### Computed change in volume per atom, distance to the site's neighbours and maximum gap near the Fermi level across point defects in crystals that contain zinc

For 15 point defects in crystals that contain zinc, the change in volume per atom, distance to the site's neighbours and maximum gap near the Fermi level were calculated with PBE using VASP, and the results are given below.

```json
[
  {"crystal": "Zn2CdSe3", "crystal structure": "P3m1", "defect": "25% Al", "change in volume (%)": 2.8, "mean distance to neighbours (Å)": 2.5203, "max. gap near the Fermi level (eV)": 0.309},
  {"crystal": "ZnCdSe2", "crystal structure": "P3m1", "defect": "Ga-doped, cell of 32 atoms", "change in volume (%)": 1.4, "mean distance to neighbours (Å)": 2.6030, "max. gap near the Fermi level (eV)": 0.343},
  {"crystal": "Zn3HgSeS3", "crystal structure": "P3m1", "defect": "Ga-doped, cell of 32 atoms", "change in volume (%)": -0.5, "mean distance to neighbours (Å)": 2.4920, "max. gap near the Fermi level (eV)": 0.386},
  {"crystal": "ZnSnO3", "crystal structure": "R32", "defect": "N-doped, cell of 40 atoms", "change in volume (%)": 0.2, "mean distance to neighbours (Å)": 2.1728, "max. gap near the Fermi level (eV)": 0.465},
  {"crystal": "MgZnO2", "crystal structure": "R3m", "defect": "25% F, +3% biaxial strain in the (0001) plane", "change in volume (%)": 9.1, "mean distance to neighbours (Å)": 2.2433, "max. gap near the Fermi level (eV)": 0.547},
  {"crystal": "ZnIn2Se4", "crystal structure": "I-42m", "defect": "25% Si", "change in volume (%)": -2.1, "mean distance to neighbours (Å)": 2.3273, "max. gap near the Fermi level (eV)": 0.561},
  {"crystal": "ZnCdTe2", "crystal structure": "P3m1", "defect": "Mn-doped, cell of 36 atoms", "change in volume (%)": 0.3, "mean distance to neighbours (Å)": 2.7526, "max. gap near the Fermi level (eV)": 0.623},
  {"crystal": "Mg7ZnO8", "crystal structure": "P2/m", "defect": "12.5% Cl", "change in volume (%)": 19.1, "mean distance to neighbours (Å)": 2.7121, "max. gap near the Fermi level (eV)": 0.700},
  {"crystal": "Zn5Se2S3", "crystal structure": "Cm", "defect": "10% Ga", "change in volume (%)": 2.4, "mean distance to neighbours (Å)": 2.4970, "max. gap near the Fermi level (eV)": 1.111},
  {"crystal": "Zn2GeSnO6", "crystal structure": "R3", "defect": "Ga-doped, cell of 40 atoms", "change in volume (%)": 0.7, "mean distance to neighbours (Å)": 2.0196, "max. gap near the Fermi level (eV)": 1.270},
  {"crystal": "Zn2SeS", "crystal structure": "P3m1", "defect": "4.17% Al", "change in volume (%)": 1.0, "mean distance to neighbours (Å)": 2.4390, "max. gap near the Fermi level (eV)": 1.290},
  {"crystal": "Zn3CdS4", "crystal structure": "P3m1", "defect": "Br-doped, cell of 32 atoms", "change in volume (%)": 2.6, "mean distance to neighbours (Å)": 2.7674, "max. gap near the Fermi level (eV)": 1.462},
  {"crystal": "MgZnSn2O6", "crystal structure": "R3", "defect": "Ga-doped, cell of 40 atoms", "change in volume (%)": 0.5, "mean distance to neighbours (Å)": 2.0036, "max. gap near the Fermi level (eV)": 1.585},
  {"crystal": "ZnS", "crystal structure": "zinc blende", "defect": "Se-doped, cell of 32 atoms", "change in volume (%)": 1.0, "mean distance to neighbours (Å)": 2.4539, "max. gap near the Fermi level (eV)": 1.938},
  {"crystal": "Mg5ZnO6", "crystal structure": "P2/m", "defect": "F-doped, cell of 24 atoms", "change in volume (%)": 4.2, "mean distance to neighbours (Å)": 2.2567, "max. gap near the Fermi level (eV)": 2.839}
]
```

The maximum gap near the Fermi level ranges from 0.309 eV for Zn2CdSe3 with 25% Al to 2.839 eV for F-doped Mg5ZnO6. The data give no sign of a clear connection between distance to the site's neighbours and maximum gap near the Fermi level. Almost the same distance to the site's neighbours (2.2433 Å for MgZnO2 with 25% F, 2.2567 Å for F-doped Mg5ZnO6) goes with a clearly different maximum gap near the Fermi level (0.547 eV against 2.839 eV).